Volume per atom and formation energy of crystals that contain hafnium

For 11 crystals that contain hafnium, the volume per atom and formation energy below were calculated with PBE using VASP. The mean atomic mass is taken from the formula, not from any calculation.

\begin{tabular}{lrrrr}
\hline
crystal & structure & volume per atom (Å³) & formation energy (eV/atom) & mean atomic mass (u) \\
\hline
Zr2HfVO8 & Pmm2 & 11.0 & -3.073 & 44.99 \\
HfVB4 & Immm & 9.0 & -0.808 & 45.45 \\
SrCaHf2O4F4 & Pm & 13.0 & -3.552 & 52.06 \\
Ba2CaZr2HfO9 & Amm2 & 14.8 & -3.282 & 54.64 \\
ZrHfGe2S8 & Immm & 21.6 & -0.703 & 55.95 \\
HfTiCN & Pm & 11.1 & -1.341 & 63.09 \\
Zr3Hf4C3N4 & I4mm & 12.3 & -1.466 & 77.12 \\
ZrHf4C2N3 & Imm2 & 12.1 & -1.496 & 87.12 \\
HfNiGe & Pnma & 15.4 & -0.738 & 103.27 \\
ZrHfHg2Si2 & P-3m1 & 19.0 & 0.036 & 121.18 \\
Hf4NiSi & P4/mcc & 18.4 & -0.511 & 133.46 \\
\hline
\end{tabular}

Formation energy and mean atomic mass tend to rise together: a higher formation energy mostly means a higher mean atomic mass. HfVB4 is an exception: its formation energy is higher than that of ZrHf4C2N3 (−0.808 eV/atom against −1.496 eV/atom), yet its mean atomic mass is lower (45.45 u against 87.12 u).